For 18 nickel vacancies we collect here the maximum shift of a host atom and defect formation energy, obtained from calculations with PBE in VASP.

| crystal | crystal structure | defect | max. shift of a host atom (Å) | defect formation energy (eV) |
|---|---|---|---|---|
| Co2NiSi6 | P-3m1 | Ni vacancy, cell of 35 atoms | 0.10 | 2.460 |
| CoNi3Si8 | Cmmm | Ni vacancy (site 2 of 2), cell of 23 atoms | 0.21 | 2.431 |
| Be4NiSi | F-43m | Ni vacancy, cell of 23 atoms | 0.03 | 2.254 |
| CoNi2RuSi8 | P4/mmm | Ni vacancy, cell of 23 atoms | 0.28 | 2.156 |
| CoNi2S4 | spinel | Ni vacancy, cell of 27 atoms | 0.10 | 2.127 |
| Al4NiRhRu2 | R-3m | Ni vacancy, cell of 31 atoms | 0.05 | 2.065 |
| Zr2Ni | I4/mcm | Ni vacancy, cell of 23 atoms | 0.07 | 1.940 |
| FeNi | R-3m | Ni vacancy, cell of 31 atoms | 0.04 | 1.904 |
| CaNi2Si2 | I4/mmm | Ni vacancy, cell of 24 atoms | 0.14 | 1.704 |
| CdNiO2 | R-3m | Ni vacancy, cell of 31 atoms | 0.18 | 1.516 |
| MnNiSb | half-Heusler | Ni vacancy, cell of 23 atoms | 0.07 | 1.146 |
| NiPtSi | half-Heusler | Ni vacancy, cell of 23 atoms | 0.04 | 1.126 |
| Ni3Pd2 | I4/mmm | Ni vacancy (next to 4 Ni and 8 Pd), cell of 24 atoms | 0.04 | 1.027 |
| Ni3Si | Cu3Au type | Ni vacancy, cell of 31 atoms | 0.06 | 0.899 |
| InNi3 | Cu3Au type | Ni vacancy, cell of 31 atoms | 0.13 | 0.863 |
| Ni3Sn | P6_3/mmc | Ni vacancy, cell of 23 atoms | 0.08 | 0.807 |
| NiPdAs | P-62m | Ni vacancy, cell of 26 atoms | 0.06 | 0.424 |
| NiS | NiAs type | Ni vacancy, cell of 35 atoms | 0.19 | -0.484 |

No clear connection between the maximum shift of a host atom and the defect formation energy emerges from these data.

The energies listed are for neutral defects, where atoms are exchanged with the pure elements.